### Calculated effective hole masses: crystals that contain gallium

Calculations with LDA in FLEUR gave effective hole masses for 10 crystals that contain gallium. The table collects the results. Before these calculations, all structures were relaxed with PBEsol. The column of mean atomic mass needs no calculation. The formula fixes it.

```
crystal                    mean atomic mass (u)  hole mass (mₑ)
GaAlAs2 (P-4m2)                           61.64             0.1
GaAlP2 (P-4m2)                            39.66             0.3
GaB2PN2 (I-4m2)                           25.06             0.3
Al2GaN3 (I-4m2)                           27.62             0.6
YScGaN3 (P3m1)                            40.93             0.6
GaBN2 (P3m1)                              27.14             0.7
GdGaO3 (cubic perovskite)                 54.99             0.8
Ba2TaGaO6 (P4/mmm)                        62.13             1.4
ScGaN2 (P3m1)                             35.67             2.3
ScAl2GaN4 (P-42m)                         28.08             2.7
```

Of the crystals in the table, ScAl2GaN4 has the largest effective hole mass, at 2.7 mₑ. The smallest effective hole mass belongs to GaAlAs2, at 0.1 mₑ. In this table the effective hole mass and the mean atomic mass show no clear relation. Averaged over the 3 crystals that contain scandium, the effective hole mass is 1.9 mₑ. Averaged over the others, it is 0.6 mₑ.